Below are the mean nearest-neighbour distance and minimum direct gap of 6 crystals of space group P-3m1 that contain tellurium, each calculated with optB88-vdW using CP2K 2026.2.

```
crystal,mean nearest-neighbour distance (Å),minimum direct gap (eV)
K3NaTe2O8,2.07,2.343
WMoTe4,2.77,0.774
Sc2Ge2Te5,2.95,0.880
Y2Ge2Te5,3.03,1.005
Ge2Sb2Te5,3.05,0.471
GeSn2Te2Se,3.08,0.250
```

Crystals with a larger minimum direct gap mostly have a smaller mean nearest-neighbour distance, though not in every case. I note an exception in Y2Ge2Te5 and WMoTe4. The minimum direct gap is 1.005 eV for Y2Ge2Te5 and 0.774 eV for WMoTe4, and the mean nearest-neighbour distance is 3.03 Å and 2.77 Å, so the mean nearest-neighbour distance of Y2Ge2Te5 is larger. The largest minimum direct gap in the table belongs to K3NaTe2O8, at 2.343 eV, and the smallest to GeSn2Te2Se, at 0.250 eV.